Here are 10 films with (010) faces that contain sulfur with their work function, surface energy and band gap. None of these numbers were measured. They come from PBEsol calculations run in GPAW 26.7.0.

```
crystal         crystal structure    film  work function (eV)  surface energy (J/m²)  band gap (eV)
Pt2TeSe2S(010)                 Cm   5.7 Å                 5.3                    0.9          0.000
Ti2SO(010)                   Imm2   6.1 Å                 3.5                    1.6          0.000
Ta2S5(010)                   Pmmn  22.5 Å                 5.4                    0.6          0.000
InS(010)                     Pnnm  21.3 Å                 4.4                    0.8          0.000
Pb6SeS5(010)                 C2/m  18.9 Å                 4.2                    0.5          0.000
TiNiS2(010)                  Imm2   5.6 Å                 4.8                    1.9          0.000
V2SbTeS(010)               P2_1/m   9.9 Å                 4.5                    1.1          0.000
Zn3CdS4(010)                 Amm2  14.0 Å                 4.9                    1.4          0.000
MgCd3S4(010)               P2_1/m   5.7 Å                 4.8                    0.9          0.000
PdSeS(010)                 P2_1/c   8.6 Å                 4.8                    0.6          0.000
```

- Does the work function follow the surface energy here? Not in any clear way.
- The 3 crystals that contain selenium have a mean surface energy of 0.7 J/m². The others average 1.2 J/m².
- At the top for surface energy stands TiNiS2(010), with 1.9 J/m². At the bottom stands Pb6SeS5(010), with 0.5 J/m².